In this table you will find 20 crystals that contain vanadium. I computed their density, formation energy and volume per atom with LDA, running SIESTA 5.4.2. The column with the mean atomic mass needs no calculation, since the formula already fixes it.

```
crystal,density (g/cm³),mean atomic mass (u),formation energy (eV/atom),volume per atom (Å³)
VPt2Te6 (C2/m),9.1,134.08,-0.26,24.558
VCrTe4 (P2/m),7.1,102.22,-0.16,24.048
VSn3Se8 (P-3m1),6.2,86.57,-0.40,23.367
VMoS4 (Pmmn),4.7,45.86,-1.14,16.308
Zr2TiVSi4 (Pmm2),5.3,49.20,-0.59,15.551
VAg4O4 (I-4),7.3,60.71,-1.13,13.856
Ti3VSi4 (Pm),4.6,38.36,-0.77,13.767
VPt (P4/mmm),15.1,123.01,-0.59,13.504
VSiGe (P4mm),6.4,50.55,-0.34,13.193
TaV2SbO10 (Pm),5.3,40.33,-2.44,12.674
VNi3Si3Ge (Pm),6.5,47.99,-0.41,12.233
TaVO5 (Pm),6.3,44.56,-2.98,11.696
Ta2Nb2VMoN6 (P-6),10.1,64.89,-1.55,10.646
NbV3SiC3 (Immm),6.1,38.73,-0.07,10.630
V2O5 (Pmm2),4.3,25.98,-2.57,10.145
ZrTi3V2N6 (Pmm2),6.2,35.06,-2.10,9.344
Ti4VC2N3 (R3m),5.6,30.85,-1.76,9.179
TiVC2 (P4/mmm),5.6,30.71,-0.77,9.138
TaV3N4 (R-3m),9.1,48.73,-1.63,8.847
VBO4 (Cmmm),4.4,20.96,-2.25,7.863
```

At one end of the range in volume per atom stands VPt2Te6 with 24.558 Å³, at the other VBO4 with 7.863 Å³. Broadly, I see volume per atom and mean atomic mass rising and falling together here, in the sense that a larger volume per atom tends to come with a higher mean atomic mass. Not every pair fits. For VMoS4 and Ta2Nb2VMoN6 the volume per atom is 16.308 Å³ and 10.646 Å³, the mean atomic mass 45.86 u and 64.89 u, so VMoS4 has the lower mean atomic mass in spite of its larger volume per atom. Another exception I want to point out is Ti3VSi4 against TaV3N4: Ti3VSi4 has the larger volume per atom (13.767 Å³ versus 8.847 Å³), but its mean atomic mass of 38.36 u is lower than the 48.73 u of TaV3N4. Ti3VSi4 and VPt have nearly the same volume per atom (13.767 Å³ and 13.504 Å³), but their mean atomic mass differs clearly: 38.36 u against 123.01 u.